**A look at crystals that contain platinum through their density and mean nearest-neighbour distance**

Using SevenNet and the SevenNet-l3i5 method, we computed the density and mean nearest-neighbour distance for 10 crystals that contain platinum, and the table gathers them in one place. One column is different in kind: the mean atomic mass is simply worked out from the formula of each crystal.

```
crystal     structure  density (g/cm³)  mean atomic mass (u)  mean nearest-neighbour distance (Å)
Ni3PtSiGe        P3m1             9.97                  78.6                               2.3727
CoNi6Pt          R-3m            10.99                  75.8                               2.3863
CoNiPt6Si8         Cm            10.78                  94.5                               2.3597
TiPt        CsCl type            12.55                 121.5                               2.7537
CoNi2Pt3         C2/m            15.52                 126.9                               2.6064
Y4Ni3PtSb4      P-43m             7.59                 101.2                               2.7705
FeCoNi3Pt3      P-4m2            14.33                 109.5                               2.5615
AuPt2       CdI2 type            19.63                 195.7                               2.8054
HfPtGe2        Pmn2_1            11.83                 129.7                               2.6393
AlAgPtIr         P4mm            14.00                 130.5                               2.6706
```

The mean atomic mass and the mean nearest-neighbour distance are broadly linked, in that crystals with a higher mean atomic mass mostly show a larger mean nearest-neighbour distance. Compare CoNi2Pt3 and Y4Ni3PtSb4: the mean atomic mass is higher for CoNi2Pt3 (126.9 u, against 101.2 u), while the mean nearest-neighbour distance is smaller (2.6064 Å, against 2.7705 Å).